The table below lists the density and mean nearest-neighbour distance of 19 crystals that contain oxygen, calculated with rigid-ion Morse in LAMMPS 22 Jul 2025. You can get the mean atomic mass from the formula alone, without any calculation of the crystal.

| crystal | density (g/cm³) | mean nearest-neighbour distance (Å) | mean atomic mass (u) |
|---|---|---|---|
| BaZrO3 (I4/mcm) | 6.215 | 2.272 | 55.31 |
| NiO (CsCl type) | 7.205 | 2.236 | 37.35 |
| BaSrZrSnO6 (P4mm) | 6.213 | 2.225 | 53.09 |
| Zr3TiO8 (Pmmm) | 5.769 | 2.174 | 37.46 |
| Ba2GeO4 (I4/mmm) | 6.668 | 2.153 | 58.76 |
| CaSnO3 (R3m) | 5.294 | 2.138 | 41.36 |
| Ba2ZrGeO6 (Fm-3m) | 6.705 | 2.137 | 53.45 |
| Ba6SiGeO10 (I-42m) | 5.777 | 2.132 | 60.26 |
| Mg2NiO3 (Immm) | 4.566 | 2.105 | 25.88 |
| MgNiO2 (P3m1) | 5.102 | 2.105 | 28.75 |
| Mg5Zn3O8 (I4/mmm) | 4.948 | 2.103 | 27.85 |
| Mg3Zr2O7 (I4/mmm) | 3.782 | 2.064 | 30.61 |
| ZnO (P4_2/mmc) | 5.817 | 1.996 | 40.69 |
| Ti3SnO8 (R-3) | 5.293 | 1.982 | 32.53 |
| Ca2SiO4 (I4/mmm) | 3.715 | 1.979 | 24.61 |
| MgZn3O4 (R3m) | 5.018 | 1.965 | 35.56 |
| Si3SnO8 (Immm) | 4.951 | 1.836 | 27.58 |
| ZrTiO4 (I4_1/amd) | 4.549 | 1.818 | 33.85 |
| ZrTiSi2O8 (P-4m2) | 2.023 | 1.658 | 26.94 |

Start with the extremes: the mean nearest-neighbour distance is largest for BaZrO3, at 2.272 Å, and smallest for ZrTiSi2O8, at 1.658 Å. There is a clear tendency in the table. Crystals whose density is higher usually have a mean nearest-neighbour distance that is larger. One pair that goes against it is Ti3SnO8 (density 5.293 g/cm³, mean nearest-neighbour distance 1.982 Å) and Mg2NiO3 (density 4.566 g/cm³, mean nearest-neighbour distance 2.105 Å). Ti3SnO8 has the higher density, yet its mean nearest-neighbour distance is smaller. Likewise, MgZn3O4 has a higher density than Mg3Zr2O7 (5.018 g/cm³ and 3.782 g/cm³), while its mean nearest-neighbour distance is smaller (1.965 Å and 2.064 Å).